**Crystals of space group Pca2_1, with lattice parameter a and density**

Listed: lattice parameter a and density of 10 crystals of space group Pca2_1, computed with PBEsol in Quantum ESPRESSO 7.5. The mean atomic mass column is fixed by composition and is not a result of the calculations.

| crystal | mean atomic mass (u) | a (Å) | density (g/cm³) |
|---|---|---|---|
| WMoC | 97.27 | 6.0250 | 13.2 |
| PdSeS | 72.48 | 5.6292 | 6.1 |
| ZrO2 | 41.07 | 5.2575 | 6.1 |
| IrSbSe | 130.98 | 6.1869 | 11.0 |
| MnTeS | 71.53 | 5.8928 | 7.0 |
| IrSbTe | 147.19 | 6.4139 | 11.1 |
| LiSiNO | 16.26 | 5.1974 | 2.8 |
| PtGeSe | 115.56 | 6.0124 | 10.6 |
| ScAlN2 | 24.99 | 5.7675 | 3.6 |
| IrSbS | 115.35 | 6.0317 | 10.5 |

IrSbTe has the largest lattice parameter a in the table, at 6.4139 Å. LiSiNO has the smallest, at 5.1974 Å. Where the lattice parameter a is larger, the mean atomic mass is usually higher as well. Compare WMoC (lattice parameter a 6.0250 Å, mean atomic mass 97.27 u) with PtGeSe (lattice parameter a 6.0124 Å, mean atomic mass 115.56 u). WMoC has the larger lattice parameter a, yet the lower mean atomic mass. Averaged over the 3 crystals that contain iridium, the lattice parameter a is 6.2108 Å. Over the remaining crystals it is 5.6831 Å. A steady rise in lattice parameter a is seen as one element moves down its group: IrSbS 6.0317 Å, IrSbSe 6.1869 Å, IrSbTe 6.4139 Å.